Computed volume per atom and density of crystals that contain indium

The table contains 8 crystals that contain indium together with their volume per atom and density, which were calculated with LDA in GPAW 26.7.0.

```
crystal	volume per atom (Å³)	density (g/cm³)
Al2GaInN4 (Pm)	11.651	5.25
InCuO2 (R-3m)	13.188	6.62
InN (P-6m2)	14.988	7.14
YInAg2Au2 (Imm2)	18.962	11.87
ZnInPS (R3m)	21.770	4.64
AlInAsP (Pmm2)	23.361	4.40
AlGaIn2As4 (P-42m)	24.639	5.27
Ga3In2AuBi6 (P3m1)	32.399	8.07
```

No clear relation between volume per atom and density could be seen in this table. The relation used was that density is the mean atomic mass over the volume per atom. Taking mass in u and volume in Å³, multiplying by 1.6605 gave g/cm³. Because LDA tends to give slightly smaller volumes than measured, the densities were probably slightly too high.